## Computed lattice parameter b and volume per atom of selected crystals of space group Immm that contain selenium

The following values of the lattice parameter b and volume per atom refer to 10 crystals of space group Immm that contain selenium and were obtained from LDA calculations performed with SIESTA.

```
crystal      b (Å)  volume per atom (Å³)
Zn2BeSe3    5.1678                 17.03
Mg5Se4S     5.3776                 19.43
Zn2HgSe3    5.4109                 19.80
Zn2SnSe3    5.5886                 20.81
Mg2ZnTeSe2  5.4708                 21.12
Zn2PbSe3    5.7271                 21.58
ZnCd2TeSe2  5.5964                 21.97
ZnHg2TeSe2  5.6375                 22.27
ZnPb2TeSe2  5.9533                 26.00
BiSbSe3     5.9436                 26.30
```

- The largest volume per atom in the table belongs to BiSbSe3 (26.30 Å³), the smallest to Zn2BeSe3 (17.03 Å³).
- In general, a larger lattice parameter b goes together with a larger volume per atom in this set, although the relation is not strict.
- Zn2SnSe3 and Mg2ZnTeSe2 illustrate that the relation is not strict: Zn2SnSe3 has the larger lattice parameter b of the two (5.5886 Å against 5.4708 Å), yet the smaller volume per atom (20.81 Å³ against 21.12 Å³).